Crystals that contain nitrogen compared by elastic constant C44, shear modulus and elastic constant C11

What follows is a table of 17 crystals that contain nitrogen. For each, the elastic constant C44, shear modulus and elastic constant C11 come from calculations with PET-MAD-S 1.6, carried out in UPET 0.3.1.

| crystal | structure | C44 (GPa) | shear modulus (GPa) | C11 (GPa) |
|---|---|---|---|---|
| Ti4TaC2N3 | R3m | 189.0 | 160.03 | 455.72 |
| Zr3Hf4C3N4 | I4mm | 125.1 | 153.95 | 407.95 |
| YGa3N4 | P-43m | 87.1 | 64.90 | 214.51 |
| Sn3N4 | P31c | 44.0 | 46.56 | 185.27 |
| TaV2N3 | R32 | 224.1 | 244.28 | 609.88 |
| Sc3InN4 | Pm-3m | 156.0 | 144.03 | 367.31 |
| B4P3N | R3m | 154.6 | 141.37 | 352.38 |
| Hf2Mo2CN3 | P-6m2 | 195.5 | 171.80 | 448.65 |
| InB3N4 | P-43m | 129.5 | 131.47 | 466.38 |
| NbAl2WN4 | P3m1 | 90.0 | 116.75 | 387.36 |
| ZrHfTi2N4 | I-4m2 | 105.1 | 140.76 | 525.02 |
| YIn2N3 | P-3m1 | 81.5 | 95.76 | 322.32 |
| TiNb2MoN4 | P3m1 | 198.9 | 181.77 | 456.94 |
| Sc3TiN4 | Pm-3m | 176.1 | 178.04 | 466.22 |
| Zr2Hf2C3N | R3m | 173.4 | 160.17 | 428.00 |
| Nb3VC2N2 | P-6m2 | 85.9 | 85.66 | 324.98 |
| Hf3Mo3C2N4 | P3m1 | 182.0 | 160.87 | 421.59 |

The elastic constant C44 ranges from 44.0 GPa for Sn3N4 up to 224.1 GPa for TaV2N3. As a rule of thumb, the shear modulus follows the elastic constant C44 here. A crystal whose elastic constant C44 is higher mostly has a shear modulus that is higher. One exception is Ti4TaC2N3. Its elastic constant C44 of 189.0 GPa is higher than the 176.1 GPa of Sc3TiN4, but its shear modulus, at 160.03 GPa, is lower than that of Sc3TiN4, at 178.04 GPa. YGa3N4 and YIn2N3 also go against the trend. Although YGa3N4 has the higher elastic constant C44 of the two (87.1 GPa versus 81.5 GPa), the shear modulus of YGa3N4 is lower: 64.90 GPa, compared with 95.76 GPa for YIn2N3. Of the crystals in the table, 3 contain molybdenum. Their mean elastic constant C44 is 192.1 GPa, against 130.1 GPa for the others.